### Densities of states near the Fermi level calculated for crystals of space group F-43m

For 7 crystals of space group F-43m, the densities of states near the Fermi level were calculated with MS2 using GPAW, and the results are collected in the table. The geometries came from an earlier relaxation with PBEsol. The mean atomic mass was taken from the chemical formula and was not calculated.

```
crystal  mean atomic mass (u)  DOS within 0.2 eV of the Fermi level (states/eV per atom)
Li2CuGe                 37.51                                                       0.25
Fe2NiSi                 49.62                                                       0.52
Li2AgGe                 48.59                                                       0.26
Li2AuGe                 70.87                                                       0.25
Be4GaRe                 48.66                                                       0.54
Zn4GaRe                 86.24                                                       0.62
SrScIr4                150.24                                                       0.86
```

The mean atomic mass and the density of states near the Fermi level mostly rose together: crystals with a higher mean atomic mass generally showed a higher density of states near the Fermi level. Comparing Li2AuGe with Be4GaRe went against the tendency: the mean atomic mass of Li2AuGe was higher (70.87 u against 48.66 u), yet its density of states near the Fermi level was lower (0.25 states/eV per atom against 0.54 states/eV per atom). Among the crystals in the table, 3 contain germanium. Their mean density of states near the Fermi level came to 0.25 states/eV per atom, while the remaining crystals averaged 0.64 states/eV per atom. A nearly equal mean atomic mass did not mean a similar density of states near the Fermi level: Li2AgGe (48.59 u) and Be4GaRe (48.66 u) gave a density of states near the Fermi level of 0.26 states/eV per atom and 0.54 states/eV per atom, respectively. For Li2CuGe 0.25 states/eV per atom, Li2AgGe 0.26 states/eV per atom, Li2AuGe 0.25 states/eV per atom, which differed only in one element taken from further down the same group, the density of states near the Fermi level did not rise or fall consistently.